# Density of states near the Fermi level, degree of spin polarisation near the Fermi level and net spin moment per atom of crystals of two elements, calculated values

For 8 crystals of two elements, the density of states near the Fermi level, degree of spin polarisation near the Fermi level and net spin moment per atom listed here were obtained from calculations with OFR2, carried out in VASP 6.6.1. Before these calculations, the structures were relaxed with a different method, PBEsol. The mean atomic mass given in the table is determined by the composition alone and does not derive from the calculations.

| crystal | structure | DOS within 0.2 eV of the Fermi level (states/eV per atom) | mean atomic mass (u) | degree of spin polarisation (%) | net moment per atom (μB) |
|---|---|---|---|---|---|
| Co3N2 | I4/mmm | 0.29 | 41.0 | 36.32 | 0.176 |
| CoCu8 | I4/mmm | 0.40 | 63.0 | 24.21 | 0.175 |
| CoCu5 | C2/m | 0.50 | 62.8 | 36.38 | 0.258 |
| AlNi3 | Cu3Au type | 0.71 | 50.8 | 55.81 | 0.197 |
| CoCu | Amm2 | 0.86 | 61.2 | 63.32 | 0.821 |
| CoNi5 | C2/m | 1.16 | 58.7 | 73.34 | 0.825 |
| CoNi8 | I4/mmm | 1.26 | 58.7 | 74.43 | 0.773 |
| CoRh | Amm2 | 1.31 | 80.9 | 7.57 | 1.116 |

Of the crystals in the table, CoRh has the highest density of states near the Fermi level, at 1.31 states/eV per atom, and Co3N2 the lowest, at 0.29 states/eV per atom. Taken as a whole, the table shows a larger net spin moment per atom for crystals whose density of states near the Fermi level is higher. An exception is found in CoCu8 and Co3N2. The density of states near the Fermi level of CoCu8 is higher (0.40 states/eV per atom against 0.29 states/eV per atom), but its net spin moment per atom, at 0.175 μB, is smaller than that of Co3N2, at 0.176 μB. A mean density of states near the Fermi level of 1.04 states/eV per atom is found for the 3 crystals that contain nickel, and one of 0.67 states/eV per atom for all other crystals in the table.